Silicon-doped crystals: maximum gap near the Fermi level, substitution energy and change in volume per atom

The table lists the maximum gap near the Fermi level, substitution energy and change in volume per atom of 10 silicon-doped crystals, calculated with PBE in VASP.

<table>
<tr><th>crystal</th><th>crystal structure</th><th>defect</th><th>max. gap near the Fermi level (eV)</th><th>substitution energy (eV)</th><th>change in volume (%)</th></tr>
<tr><td>HgSb2O6</td><td>P-31m</td><td>Si-doped, cell of 27 atoms</td><td>0.7</td><td>−1.5</td><td>−4.607</td></tr>
<tr><td>Na3BN2</td><td>P2_1/c</td><td>Si-doped, cell of 24 atoms</td><td>0.7</td><td>2.3</td><td>5.945</td></tr>
<tr><td>ScNiSb</td><td>half-Heusler</td><td>Si-doped, cell of 24 atoms</td><td>0.3</td><td>0.7</td><td>−1.616</td></tr>
<tr><td>AlGa2As3</td><td>P3m1</td><td>Si-doped, cell of 24 atoms</td><td>0.3</td><td>1.3</td><td>0.583</td></tr>
<tr><td>ScAlGa2O6</td><td>R3</td><td>Si-doped, cell of 40 atoms</td><td>3.3</td><td>0.3</td><td>0.410</td></tr>
<tr><td>Al2O3</td><td>R-3</td><td>Si-doped, cell of 40 atoms</td><td>4.5</td><td>5.1</td><td>1.647</td></tr>
<tr><td>LuAl2GaO6</td><td>R3</td><td>Si-doped, cell of 40 atoms</td><td>3.5</td><td>1.0</td><td>0.711</td></tr>
<tr><td>Al5GaN6</td><td>R3</td><td>Si-doped, cell of 48 atoms</td><td>3.5</td><td>2.8</td><td>0.405</td></tr>
<tr><td>AlTlF4</td><td>I4/mcm</td><td>Si-doped, cell of 24 atoms</td><td>3.6</td><td>3.5</td><td>9.784</td></tr>
<tr><td>Al3Ga2InN6</td><td>Cm</td><td>Si-doped, cell of 24 atoms</td><td>1.6</td><td>0.0</td><td>−0.885</td></tr>
</table>

No crystal in the table exceeds the substitution energy of Si-doped Al2O3, which is 5.1 eV, and none falls below that of Si-doped HgSb2O6, which is −1.5 eV. There is a general tendency for the change in volume per atom to be larger where the substitution energy is higher. Compare Si-doped Al5GaN6 (substitution energy 2.8 eV, change in volume per atom 0.405 %) with Si-doped LuAl2GaO6 (substitution energy 1.0 eV, change in volume per atom 0.711 %). The substitution energy is higher for Si-doped Al5GaN6, but the change in volume per atom is smaller, contrary to the tendency. The defects carry no charge, and the atoms added or removed are exchanged with the pure elements.